# The volume per atom and density of crystals of three elements

Using UPET 0.3.1 with PET-OMat-S, the volume per atom and density were computed for 13 crystals of three elements. The table below summarises the results. The mean atomic mass did not come from the calculations. It was obtained directly from the formula of each crystal.

```
crystal	structure	volume per atom (Å³)	density (g/cm³)	mean atomic mass (u)
WSi3O8	C2/m	9.03	6.1	33.0
NbVO4	P-42_1m	11.63	4.9	34.6
Zn2Sn3O8	C2/m	12.96	6.1	47.3
Al3PN2	P3m1	13.40	2.9	23.3
BaCaH4	Pmn2_1	15.39	3.3	30.2
Ca3FeN3	P6_3/m	16.12	3.2	31.2
HfNiPb	half-Heusler	19.88	12.4	148.1
NiAuSn2	P-3m1	20.15	10.2	123.3
Hf3SnS8	P-4m2	21.23	5.9	75.9
YNiSb	half-Heusler	21.38	7.0	89.8
Ga2AsP	C2/m	22.60	4.5	61.3
Zn3CdSe4	Pm	25.12	5.2	78.1
AgPdSn8	C222	25.82	7.5	116.4
```

No crystal in the table exceeded HfNiPb in density (12.4 g/cm³), and none fell below Al3PN2 (2.9 g/cm³). Crystals with a higher mean atomic mass tended to have a higher density as well. This tendency did not hold for Ga2AsP and WSi3O8. Although Ga2AsP had the higher mean atomic mass (61.3 u against 33.0 u), its density of 4.5 g/cm³ was lower than the 6.1 g/cm³ of WSi3O8. Ga2AsP was the less dense of the two even though its atoms were heavier than those of WSi3O8. The reason was that they took up more room, with a volume per atom of 22.60 Å³ against 9.03 Å³. Another such case was found for Zn3CdSe4 and Zn2Sn3O8. Of the two, Zn3CdSe4 had the higher mean atomic mass, at 78.1 u compared with 47.3 u for Zn2Sn3O8, but its density was lower, at 5.2 g/cm³ against 6.1 g/cm³. The heavier atoms of Zn3CdSe4 did not make it denser than Zn2Sn3O8, because its volume per atom of 25.12 Å³ exceeded the 12.96 Å³ of Zn2Sn3O8 by enough to outweigh the extra mass. A mean density of 9.9 g/cm³ was found for the 3 crystals that contain nickel, against 5.0 g/cm³ for the rest.